### Formation energy and mean nearest-neighbour distance across a set of crystals that contain zinc

Here we collect 14 crystals that contain zinc and list their formation energy and mean nearest-neighbour distance. All values were calculated with MACE-MPA-0, using MACE.

| crystal | structure | formation energy (eV/atom) | mean nearest-neighbour distance (Å) |
|---|---|---|---|
| TiZnO3 | R-3 | -2.53 | 1.92 |
| MgZn4O5 | I-4 | -1.81 | 2.00 |
| MgZn4CdO6 | C2 | -1.69 | 2.02 |
| ZnCuSn2O6 | R3 | -1.45 | 2.07 |
| ZnCdO2 | P-4m2 | -1.33 | 2.07 |
| MgZn3Se4 | Pmm2 | -0.85 | 2.50 |
| Zn5TeSeS3 | Imm2 | -0.69 | 2.42 |
| Mg3Zn2CdTe6 | P31m | -0.69 | 2.75 |
| Mg2Zn3Te5 | Imm2 | -0.65 | 2.71 |
| ZnHgSeO | P3m1 | -0.48 | 2.25 |
| LuMgZn2 | Heusler | -0.31 | 2.93 |
| LiZn | P4_2/mmc | -0.18 | 2.68 |
| Mn3Zn2Al | P4/mmm | -0.09 | 2.62 |
| Zn4Bi2S | P4/mmm | 0.20 | 2.78 |

In most cases, going to a crystal with a larger mean nearest-neighbour distance also brings a higher formation energy. A counterexample is Mg3Zn2CdTe6, which has a larger mean nearest-neighbour distance than Mn3Zn2Al (2.75 Å against 2.62 Å) and still a formation energy that is lower (-0.69 eV/atom against -0.09 eV/atom). The same thing happens for MgZn3Se4 and ZnHgSeO. Although MgZn3Se4 has the larger mean nearest-neighbour distance of the two (2.50 Å compared with 2.25 Å), its formation energy (-0.85 eV/atom) is lower than that of ZnHgSeO (-0.48 eV/atom).